## Crystals of three elements: elastic constant C11 and shear modulus

The numbers below are calculated, not measured: elastic constant C11 and shear modulus for 13 crystals of three elements, obtained with SevenNet-l3i5 in SevenNet 0.13.0.

| crystal | structure | C11 (GPa) | shear modulus (GPa) |
|---|---|---|---|
| InTlAs2 | P-4m2 | 64.7 | 16.13 |
| Cr2CdS4 | spinel | 102.4 | 26.76 |
| Ga4P3N | P-43m | 112.6 | 31.64 |
| KBiO2 | R-3m | 130.6 | 32.29 |
| TiSiO4 | R-3m | 146.2 | 25.44 |
| Mg3Ni8Pd | P-4m2 | 224.6 | 57.88 |
| Co3Ni3Cu2 | P4mm | 269.8 | 80.84 |
| LaCo2C2 | I4/mmm | 278.7 | 46.61 |
| HfTaW4 | F-43m | 314.1 | 66.21 |
| ZrW3C4 | R-3m | 387.7 | 61.17 |
| InB3N4 | P3m1 | 399.9 | 121.48 |
| Ti3NbN4 | P4/mmm | 430.8 | 117.87 |
| WMo2C3 | P-6m2 | 563.5 | 164.39 |

The elastic constant C11 ranges from 64.7 GPa for InTlAs2 up to 563.5 GPa for WMo2C3. On the whole, shear modulus and elastic constant C11 rise together here. Where the shear modulus is higher, the elastic constant C11 is usually higher as well. Compare Ga4P3N with TiSiO4. Although Ga4P3N has the higher shear modulus, 31.64 GPa against 25.44 GPa, its elastic constant C11 of 112.6 GPa is lower than that of TiSiO4, 146.2 GPa. Likewise, Co3Ni3Cu2 does not follow the pattern when compared with ZrW3C4. Its shear modulus is higher, at 80.84 GPa against 61.17 GPa, while its elastic constant C11, at 269.8 GPa, is lower than that of ZrW3C4, which is 387.7 GPa.